Calculated volume per atom, density and basal-plane lattice thermal conductivity at 300 K of crystals of space group P-4m2

For 8 crystals of space group P-4m2, the volume per atom, density and basal-plane lattice thermal conductivity at 300 K given below were calculated with PET-MAD-S 1.6+D3(BJ) using UPET.

```json
[
  {"crystal": "Li2Zn2AsP", "volume per atom (Å³)": 15.9, "density (g/cm³)": 4.4, "basal-plane lattice thermal conductivity at 300 K (W/(m K))": 7.56},
  {"crystal": "In2SbAs", "volume per atom (Å³)": 31.1, "density (g/cm³)": 5.7, "basal-plane lattice thermal conductivity at 300 K (W/(m K))": 12.93},
  {"crystal": "CdZnS2", "volume per atom (Å³)": 21.9, "density (g/cm³)": 4.6, "basal-plane lattice thermal conductivity at 300 K (W/(m K))": 14.30},
  {"crystal": "Al2SbP", "volume per atom (Å³)": 24.3, "density (g/cm³)": 3.5, "basal-plane lattice thermal conductivity at 300 K (W/(m K))": 43.01},
  {"crystal": "GePbC2", "volume per atom (Å³)": 14.9, "density (g/cm³)": 8.5, "basal-plane lattice thermal conductivity at 300 K (W/(m K))": 89.99},
  {"crystal": "Be2SeS", "volume per atom (Å³)": 15.5, "density (g/cm³)": 3.5, "basal-plane lattice thermal conductivity at 300 K (W/(m K))": 97.43},
  {"crystal": "GeSnC2", "volume per atom (Å³)": 13.8, "density (g/cm³)": 6.5, "basal-plane lattice thermal conductivity at 300 K (W/(m K))": 118.39},
  {"crystal": "GeSiC2", "volume per atom (Å³)": 11.0, "density (g/cm³)": 4.7, "basal-plane lattice thermal conductivity at 300 K (W/(m K))": 229.39}
]
```

In most cases the basal-plane lattice thermal conductivity at 300 K is lower where the volume per atom is larger. Al2SbP departs from this: its volume per atom is larger than that of Li2Zn2AsP (24.3 Å³ against 15.9 Å³), yet its basal-plane lattice thermal conductivity at 300 K is higher (43.01 W/(m K) against 7.56 W/(m K)). Of the crystals listed, In2SbAs has the largest volume per atom (31.1 Å³) and GeSiC2 the smallest volume per atom (11.0 Å³).